## Results on densities for crystals of space group Cm

For 9 crystals of space group Cm, densities were calculated with the unnamed code at the PBE+D3(BJ) level, and the results are collected below. Mean atomic masses were taken from the formulas, not from the calculations.

```
crystal,density (g/cm³),mean atomic mass (u)
BN,2.30,12.41
B,2.32,10.81
Hf5Se8S2,7.38,105.89
MoS2,4.65,53.36
NiPdIrWMo,14.83,127.42
WC,15.70,97.93
B12N11,2.25,12.34
WSe2,8.70,113.93
Sn5Se8S2,5.68,85.96
```

In general, the density is higher where the mean atomic mass is higher, with some exceptions. The trend does not hold for WSe2 and WC. Although WSe2 has the higher mean atomic mass (113.93 u against 97.93 u), its density is lower: 8.70 g/cm³ against 15.70 g/cm³. Despite heavier atoms, WSe2 is less dense than WC. Each atom of WSe2 occupies 21.74 Å³, each of WC only 10.36 Å³, and with density being mean atomic mass over volume per atom, this explains the result. Of the crystals listed, 3 contain tungsten. Their mean density is 13.08 g/cm³, while the remaining ones average 4.10 g/cm³.